### Computed surface energy and mean nearest-neighbour distance for a set of films with (0001) faces that contain oxygen

Calculated values (MACE-MPA-0, MACE) of the surface energy and mean nearest-neighbour distance are tabulated for 15 films with (0001) faces that contain oxygen.

| crystal | crystal structure | film | surface energy (J/m²) | mean nearest-neighbour distance (Å) |
|---|---|---|---|---|
| Y2O3(0001) | P-3m1 | 5.9 Å | 0.743 | 2.30 |
| Lu2O3(0001) | P-3m1 | 11.5 Å | 0.701 | 2.22 |
| In2O3(0001) | R-3c | 7.2 Å | 1.070 | 2.09 |
| Sc2O3(0001) | R-3c | 7.1 Å | 1.240 | 2.04 |
| MgO(0001) | P6_3/mmc | 12.7 Å | 0.762 | 2.02 |
| GaInO3(0001) | R-3 | 4.8 Å | 1.258 | 2.01 |
| ZnSnO3(0001) | R-3 | 9.5 Å | 0.480 | 2.00 |
| SnO2(0001) | P3_221 | 10.6 Å | 0.353 | 1.96 |
| MgSnO3(0001) | R-3 | 4.8 Å | 0.953 | 1.96 |
| Cu3AgO2(0001) | R-3m | 12.5 Å | 0.289 | 1.92 |
| AlGaO3(0001) | R-3 | 13.4 Å | 1.008 | 1.88 |
| TiNiO3(0001) | R-3 | 4.6 Å | 1.911 | 1.83 |
| Al2O3(0001) | R-3c | 4.4 Å | 1.698 | 1.75 |
| SiO2(0001) | P3_221 | 5.4 Å | 2.197 | 1.58 |
| CO2(0001) | P3_121 | 7.7 Å | -0.998 | 1.34 |

In this set, the mean nearest-neighbour distance and the surface energy appear unrelated.